The table below lists the band gap, effective hole mass and effective electron mass of 10 crystals that contain selenium, all calculated with mBJ in VASP. The crystal structures were relaxed beforehand with PBE+D3(BJ).

```
crystal	structure	band gap (eV)	hole mass (mₑ)	electron mass (mₑ)
In2TeSe	R3m	0.7	0.23	0.12
SbAsSeSI2	Pm	1.6	1.17	0.35
Al2TeSe	R3m	1.5	0.45	0.41
BiSbTeSe2	R3m	0.7	0.15	0.15
As2SeSI2	Pmn2_1	1.5	0.70	0.29
Hf2SeS3	P3m1	1.2	0.41	0.67
Ga2SeS	P6_3mc	2.0	0.48	0.56
Sb2Se3	Pnma	1.2	0.49	0.53
BiSbTeSeS	R3m	1.0	0.27	0.19
Sn2Se3S	P3m1	1.1	0.79	0.35
```

Hf2SeS3 stands out with the largest effective electron mass in the table (0.67 mₑ), and In2TeSe has the smallest effective electron mass (0.12 mₑ). Crystals with a larger band gap mostly have a larger effective electron mass as well, though the trend is not strict. Compare SbAsSeSI2 with Hf2SeS3: the band gap is larger for SbAsSeSI2 (1.6 eV against 1.2 eV), while the effective electron mass is smaller (0.35 mₑ against 0.67 mₑ).